Table of defect formation energy and maximum shift of a host atom for point defects in crystals that contain nitrogen

MACE-MPA-0+D3(BJ) calculations in MACE supply the defect formation energy and maximum shift of a host atom for the 8 point defects in crystals that contain nitrogen of this table.

| crystal | crystal structure | defect | defect formation energy (eV) | max. shift of a host atom (Å) |
|---|---|---|---|---|
| AlGa5P3N3 | P3m1 | Ga vacancy (site 5 of 5), cell of 47 atoms | 3.656 | 0.2 |
| Mg4HfN4 | P-43m | Mg interstitial, cell of 37 atoms | -1.698 | 2.4 |
| ZnGeN2 | R3m | Ge vacancy, −0.8% biaxial strain in the (0001) plane, cell of 27 atoms | 5.261 | 0.4 |
| Al2Ga3InN6 | Cm | N vacancy (next to 2 Al and 2 Ga), cell of 35 atoms | 4.333 | 0.2 |
| Si5GeN8 | Pm | Si vacancy (site 3 of 5), cell of 27 atoms | 11.862 | 0.2 |
| Ga6PN5 | Cm | N vacancy (site 2 of 5), cell of 23 atoms | 2.752 | 0.4 |
| Si3Ge3N8 | R3 | N vacancy (next to 3 Si), cell of 27 atoms | 4.616 | 0.2 |
| AlB3P2N2 | Cm | P vacancy (3-fold site), cell of 31 atoms | 0.887 | 1.5 |

In most cases, a crystal with a higher defect formation energy has a smaller maximum shift of a host atom. One exception is the Ge vacancy in ZnGeN2. It has a higher defect formation energy than the Ga vacancy in AlGa5P3N3, 5.261 eV against 3.656 eV, but a larger maximum shift of a host atom, 0.4 Å against 0.2 Å. The highest defect formation energy is found for the Si vacancy in Si5GeN8 and the lowest for the Mg interstitial in Mg4HfN4, with 11.862 eV and -1.698 eV. Crystals that contain germanium, 3 in number, average 7.246 eV in defect formation energy. The remaining ones average 1.986 eV.